# Crystals that contain magnesium compared by formation energies

The table lists formation energies for 11 crystals that contain magnesium, calculated with r2SCAN in VASP 6.6.1. The column for mean atomic mass is taken from the formula, not from the calculations.

```
crystal,structure,formation energy (eV/atom),mean atomic mass (u)
CaMg5W2O12,P-1,-2.77,36
Mg2TaN3,C2/m,-1.37,45
MgTiO3,C2/m,-3.23,24
MgCdO2,P4/mmm,-1.99,42
Mg6WSO12,R-3,-2.51,28
Mg3ZnCd2O6,Pm,-2.09,38
MgCdHg2S4,Pmm2,-0.70,83
MgZnO2,Cmmm,-2.27,30
MgHgBi,P4/nmm,-0.10,145
MgHfAl2O6,R32,-3.31,35
Mg2Ge3O8,C2/m,-2.24,30
```

No crystal here exceeds the formation energy of MgHgBi, which is -0.10 eV/atom, and none falls below that of MgHfAl2O6, which is -3.31 eV/atom. There is a tendency for the formation energy to be higher in crystals whose mean atomic mass is higher. Compare MgHfAl2O6 with Mg6WSO12. With 35 u, MgHfAl2O6 has a higher mean atomic mass than Mg6WSO12 (28 u), and still its formation energy of -3.31 eV/atom is lower than that of Mg6WSO12, which is -2.51 eV/atom. CaMg5W2O12 and Mg2Ge3O8 also go against the tendency. The mean atomic mass of CaMg5W2O12 is higher, at 36 u compared with 30 u for Mg2Ge3O8, but its formation energy is lower, with -2.77 eV/atom against -2.24 eV/atom. A mean formation energy of -2.55 eV/atom holds for the 8 crystals that contain oxygen, compared with -0.72 eV/atom for the others.